The table lists the density of states near the Fermi level and surface energy of 11 films with (100) faces. All values were calculated with r2SCAN in the unnamed plane-wave code.

| crystal | crystal structure | film | DOS within 0.2 eV of the Fermi level (states/eV per atom) | surface energy (J/m²) |
|---|---|---|---|---|
| TiMo6(100) | C2/m | 8.9 Å | 0.7 | 3.2 |
| Nb8In(100) | I4/mmm | 9.8 Å | 1.1 | 2.6 |
| SrCu2O3(100) | Cmmm | 9.8 Å | 0.5 | 1.0 |
| LaCuAuGe2(100) | I-4m2 | 8.5 Å | 0.4 | 1.2 |
| PtSi(100) | Pnma | 11.2 Å | 0.2 | 1.6 |
| Zr2Sb(100) | I4/mmm | 6.1 Å | 1.3 | 1.6 |
| Ni2SiGe(100) | P2_1 | 13.7 Å | 0.4 | 0.6 |
| Cd2SeS(100) | P4/nmm | 6.0 Å | 0.2 | 0.8 |
| ThBi2(100) | P4/nmm | 11.3 Å | 0.5 | 0.9 |
| Nb7Ru(100) | I4/mmm | 4.6 Å | 1.3 | 2.4 |
| Sc3RuC4(100) | Immm | 6.6 Å | 0.6 | 2.2 |

Crystals with a higher surface energy mostly have a higher density of states near the Fermi level as well. Compare PtSi(100) with ThBi2(100). PtSi(100) has a surface energy of 1.6 J/m², ThBi2(100) one of 0.9 J/m². Still, PtSi(100) has a lower density of states near the Fermi level, with 0.2 states/eV per atom against 0.5 states/eV per atom.